## Crystals that contain niobium: calculated Poisson's ratio, Young's modulus and longitudinal speed of sound

The following table summarizes the Poisson's ratio, Young's modulus and longitudinal speed of sound of 12 crystals that contain niobium, as calculated with MACE at the MACE-MPA-0 level.

| crystal | Poisson's ratio | Young's modulus (GPa) | longitudinal speed of sound (km/s) |
|---|---|---|---|
| Ta5Nb (R-3m) | 0.3630 | 181 | 4.583 |
| ZrNbO4 (Pmc2_1) | 0.3160 | 156 | 6.117 |
| HfNb3N4 (Pm-3m) | 0.3941 | 198 | 6.540 |
| Hf2TiNbO8 (Cmmm) | 0.3151 | 219 | 6.584 |
| ZrHfTiNbO8 (Pmmm) | 0.3180 | 224 | 7.245 |
| TaNb3Sb4 (Pmm2) | 0.3015 | 177 | 5.112 |
| Ti2NbCo8Cu (Pmm2) | 0.3380 | 195 | 6.059 |
| NbCo6Ge6 (P6/mmm) | 0.3095 | 202 | 5.704 |
| Nb4VC2N3 (P-6m2) | 0.3266 | 371 | 8.505 |
| Ti2NbN3 (Cmmm) | 0.2875 | 340 | 8.331 |
| Nb3Ir4WSi4 (Pm) | 0.3157 | 300 | 5.786 |
| LuHf2NbO8 (Cmm2) | 0.2958 | 232 | 6.175 |

Of all entries, Nb4VC2N3 shows the highest Young's modulus (371 GPa) and ZrNbO4 the lowest (156 GPa). In most cases, the longitudinal speed of sound is higher where the Young's modulus is higher. An exception is found for Nb3Ir4WSi4 and HfNb3N4. The Young's modulus of Nb3Ir4WSi4 is higher (300 GPa against 198 GPa), yet its longitudinal speed of sound is lower (5.786 km/s against 6.540 km/s). A mean Young's modulus of 303 GPa is obtained for the 3 crystals that contain nitrogen, and one of 210 GPa for the remaining crystals.